**Band gaps in crystals that contain caesium**

For 10 crystals that contain caesium I computed the band gaps using PBE+D3 as implemented in Quantum ESPRESSO. The values are collected below. The crystal structures were relaxed beforehand with PBE, not with the method used here. The mean atomic mass is not a result of the calculations. It follows directly from the formula. Band gaps calculated with PBE+D3 are usually smaller than measured ones.

```
crystal                    band gap (eV)  mean atomic mass (u)
CsBiF6 (R-3)                       2.917                  57.0
CsCdF3 (cubic perovskite)          3.227                  60.5
Cs2Cd3As2Se (P6/mmm)               0.000                 104.0
Cs6IClO2 (P-6m2)                   1.661                  99.2
CsHgF3 (cubic perovskite)          0.556                  78.1
Cs3Rb2KBr3Cl3 (Cmm2)               4.239                  79.6
Cs3ClO (P6_3/mmc)                  1.778                  90.0
CsBaSb4 (Pm)                       0.000                 126.2
Cs2Cd3SeN2 (P6/mmm)                0.000                  88.8
Cs2CdHgF6 (Fm-3m)                  1.680                  69.3
```

The mean atomic mass hardly differs between Cs3ClO (90.0 u) and Cs2Cd3SeN2 (88.8 u), while the band gap does, 1.778 eV against 0.000 eV. Crystals with a higher mean atomic mass mostly have a smaller band gap, though not without exceptions.

Cs3ClO does not fit this: its mean atomic mass is higher than that of CsHgF3 (90.0 u against 78.1 u), yet its band gap is larger (1.778 eV against 0.556 eV). For the 3 entries that contain chlorine, the mean band gap comes to 2.559 eV, compared with 1.197 eV for all others.